## Net spin moment per atom and density of states near the Fermi level of crystals of space group P4/mmm that contain oxygen

The table below lists the net spin moment per atom and density of states near the Fermi level of 9 crystals of space group P4/mmm that contain oxygen. I calculated all values with PBE in Quantum ESPRESSO. Before these calculations, I relaxed the crystal structures with a different method, PBEsol.

| crystal | net moment per atom (μB) | DOS within 0.2 eV of the Fermi level (states/eV per atom) |
|---|---|---|
| La2CoSiO6 | 0.1 | 0.204 |
| La2MnSiO6 | 0.3 | 0.213 |
| HfVCu2O4 | 0.3 | 0.334 |
| ZrCo2PbO6 | 0.0 | 0.331 |
| La2FeSiO6 | 0.3 | 0.214 |
| La2NiSiO6 | 0.0 | 0.165 |
| TiRuBi2O6 | 0.0 | 0.453 |
| Li2HfVO4 | 0.2 | 0.254 |
| La2MnAlO6 | 0.3 | 0.209 |

The net spin moment per atom and density of states near the Fermi level columns show no clear relation to each other. Averaged over the 5 crystals that contain lanthanum, the density of states near the Fermi level is 0.201 states/eV per atom, against 0.343 states/eV per atom for the rest.

Calculations of this kind do not tell us whether all of these crystals can be made, and some of them exist only on paper.